### Elastic constant C12 and formation energy across a set of crystals of space group R-3m

The following table summarises calculated elastic constant C12 and formation energy for 11 crystals of space group R-3m, obtained with PET-OMAD-S in UPET.

```
crystal     C12 (GPa)  formation energy (eV/atom)
Al2PCl           49.4                     −0.3469
Ti3VC2N2        147.8                     −1.3788
YScAl2P4         59.9                     −0.9313
Sc4ZnGa2Ru       66.5                     −0.5922
Hf5SiN8        1729.1                     −1.5280
ZrSn3Te8         22.1                     −0.2640
K4PCl             7.8                     −0.7476
Lu4Ag2AuIr       78.0                     −0.6499
Ga4C3           109.6                      0.5092
Zn4GaCdOs2      132.0                      0.3199
Al2CS            56.1                     −0.4458
```

No clear relation between the formation energy and the elastic constant C12 is apparent in this table. At 0.5092 eV/atom, the formation energy of Ga4C3 is highest among these crystals, and at −1.5280 eV/atom, that of Hf5SiN8 is lowest.